Computed shear modulus, transverse speed of sound and band gap for crystals of space group C2/c

Below are 17 crystals of space group C2/c with their shear modulus, transverse speed of sound and band gap. All values were calculated with PBEsol in the unnamed plane-wave code. Band gaps calculated with PBEsol are usually smaller than measured ones.

| crystal | shear modulus (GPa) | transverse speed of sound (km/s) | band gap (eV) |
|---|---|---|---|
| Na3ClF2 | 16.2 | 2.554 | 4.91 |
| Sc2GeO5 | 63.4 | 3.980 | 4.23 |
| NaLiNb2O6 | 25.7 | 2.548 | 3.82 |
| NaMgBO3 | 33.7 | 3.383 | 3.69 |
| LaNbO4 | 53.5 | 2.979 | 3.62 |
| YNbO4 | 67.5 | 3.463 | 3.57 |
| Ga2GeO5 | 62.5 | 3.383 | 2.59 |
| MgTeH2O5 | 24.1 | 2.570 | 2.46 |
| SbO2 | 63.2 | 3.084 | 2.26 |
| Na2Al3AgO6 | 70.7 | 3.904 | 2.07 |
| LaBiO4 | 52.8 | 2.606 | 0.96 |
| Sr3Si2P4 | 33.9 | 3.176 | 0.85 |
| Sr3Si2Sb4 | 22.1 | 2.164 | 0.38 |
| LaNbS4 | 27.3 | 2.489 | 0.32 |
| AlInSe2 | 12.9 | 1.615 | 0.00 |
| Sn3TeSe2 | 30.0 | 2.168 | 0.00 |
| LaNbSe4 | 21.5 | 1.911 | 0.00 |

The shear modulus ranges from 12.9 GPa for AlInSe2 up to 70.7 GPa for Na2Al3AgO6. If you compare two crystals, the one with the higher shear modulus usually has the higher transverse speed of sound as well. Take LaNbO4 and NaMgBO3, which do not fit: the shear modulus of LaNbO4 is higher (53.5 GPa, against 33.7 GPa for NaMgBO3), whilst its transverse speed of sound is lower (2.979 km/s, against 3.383 km/s). The same happens with Sn3TeSe2 and Na3ClF2. Sn3TeSe2 has the higher shear modulus, at 30.0 GPa compared with 16.2 GPa, and yet its transverse speed of sound is lower, at 2.168 km/s compared with 2.554 km/s for Na3ClF2. In LaNbO4 53.5 GPa, LaNbS4 27.3 GPa, LaNbSe4 21.5 GPa, where only one element moves down its group, the shear modulus goes down steadily.